Computed Young's modulus, formation energy, density and Poisson's ratio for a set of crystals of space group Amm2 that contain oxygen

For 8 crystals of space group Amm2 that contain oxygen, the Young's modulus, formation energy, density and Poisson's ratio were calculated with SevenNet-0 in SevenNet 0.13.0 and are given in the table.

| crystal | Young's modulus (GPa) | formation energy (eV/atom) | density (g/cm³) | Poisson's ratio |
|---|---|---|---|---|
| Ca2NbBiO6 | 26.0 | -2.414 | 3.589 | 0.40 |
| Al4SiSnO10 | 226.2 | -2.656 | 4.141 | 0.30 |
| Sr5CaGeSnO2 | 57.6 | -1.514 | 4.434 | 0.28 |
| MgSiSnO5 | 171.8 | -2.182 | 4.507 | 0.32 |
| MgZnGe4O10 | 170.1 | -1.746 | 5.058 | 0.33 |
| BaCaSn2O6 | 179.8 | -2.191 | 6.020 | 0.27 |
| BaSrHfTiO6 | 186.1 | -3.279 | 6.551 | 0.26 |
| Ba2TiPbO6 | 138.4 | -2.429 | 6.793 | 0.23 |

- Of all entries, Ca2NbBiO6 has the highest Poisson's ratio, at 0.40, and Ba2TiPbO6 the lowest, at 0.23.
- On the whole, as Poisson's ratio rises, density falls, with some departures.
- Compare MgZnGe4O10 with Al4SiSnO10: Poisson's ratio 0.33 against 0.30, density 5.058 g/cm³ against 4.141 g/cm³. The Poisson's ratio of MgZnGe4O10 is higher, yet its density is higher.